Calculated minimum direct gaps for crystals of three elements

Using GPAW and GLLB-SC, I worked out the minimum direct gaps of 11 crystals of three elements. The results are gathered in the table. All structures were first relaxed with PBE, and the calculations start from those. I include the mean atomic mass for reference. It depends only on the formula.

```
crystal   structure  minimum direct gap (eV)  mean atomic mass (u)
AlPO4           I-4                     10.2                    20
Li4TiO4        Cmcm                      7.3                    16
ScGaO3          R3c                      6.0                    33
Si2GeN4          Cc                      5.1                    26
YAgO2      P6_3/mmc                      4.5                    57
MgTiO3       I4/mcm                      4.3                    24
InNO4        P3_221                      4.2                    32
GaAlP2        P-4m2                      2.8                    40
TlPt2S3       P-3m1                      1.7                   115
TlBiSe2        R-3m                      0.9                   143
CaCd2As2      P-3m1                      0.8                    83
```

If I sort the table by minimum direct gap, AlPO4 comes out on top at 10.2 eV and CaCd2As2 at the bottom at 0.8 eV. I see a general tendency for the mean atomic mass to be lower when the minimum direct gap is larger. It is a tendency, not a law. ScGaO3 and MgTiO3 break the pattern. With 6.0 eV, ScGaO3 has the larger minimum direct gap (against 4.3 eV for MgTiO3), while its mean atomic mass of 33 u is higher than the 24 u of MgTiO3. The 6 crystals that contain oxygen have a mean minimum direct gap of 6.1 eV, the others one of 2.3 eV.